### Calculated maximum gap near the Fermi level and change in volume per atom for point defects in crystals that contain hafnium

The maximum gap near the Fermi level and change in volume per atom of 6 point defects in crystals that contain hafnium were calculated with LDA in the unnamed plane-wave code and are gathered in the table that follows.

| crystal | crystal structure | defect | max. gap near the Fermi level (eV) | change in volume (%) |
|---|---|---|---|---|
| ZrHfSi2O8 | I-4m2 | Ga-doped, cell of 48 atoms | 4.8 | 1.420 |
| Zr2HfTiO8 | I-4 | In-doped, cell of 48 atoms | 3.5 | 0.700 |
| ZrHfO4 | P-4m2 | 3.12% N | 3.1 | 0.383 |
| Sr2HfSnO6 | C2/m | 16.7% F | 2.2 | 8.467 |
| Hf3Ti3N4O6 | Amm2 | F-doped, cell of 48 atoms | 2.0 | 0.391 |
| HfMnO3 | R3c | In-doped, cell of 40 atoms | 0.6 | 1.805 |

The largest change in volume per atom in the set belongs to Sr2HfSnO6 with 16.7% F (8.467 %), and the smallest belongs to ZrHfO4 with 3.12% N (0.383 %). Across these crystals, knowing the maximum gap near the Fermi level says little about the change in volume per atom. Averaged over the 3 crystals that contain zirconium, the change in volume per atom is 0.834 %, against 3.554 % for the rest.